The surface energy and mean nearest-neighbour distance of 9 films that contain barium were computed with MACE-MPA-0. MACE was used for all runs, and the table shows the results.

| crystal | crystal structure | film | surface energy (J/m²) | mean nearest-neighbour distance (Å) |
|---|---|---|---|---|
| BaSrZrTiO6(100) | I-4 | 8.6 Å | 0.9 | 2.09 |
| Ba2Cu3O5(100) | Cmmm | 4.0 Å | 0.6 | 2.05 |
| Ba2SiGe(010) | Amm2 | 10.0 Å | 0.6 | 2.95 |
| BaCdPF(100) | P4/nmm | 8.7 Å | 0.6 | 2.59 |
| BaZrS3(001) | Pnma | 10.6 Å | 0.5 | 2.62 |
| BaO2(001) | I4/mmm | 6.9 Å | 0.4 | 1.85 |
| BaP2C(10-10) | R-3m | 4.5 Å | 0.2 | 2.02 |
| BaTeO3(001) | P2_1/m | 6.8 Å | 0.2 | 2.07 |
| CsBaI3(010) | Pnma | 5.2 Å | 0.1 | 3.46 |

Of all crystals in the table, CsBaI3(010) has the largest mean nearest-neighbour distance and BaO2(001) the smallest. In this table, the surface energy and the mean nearest-neighbour distance show no clear relation.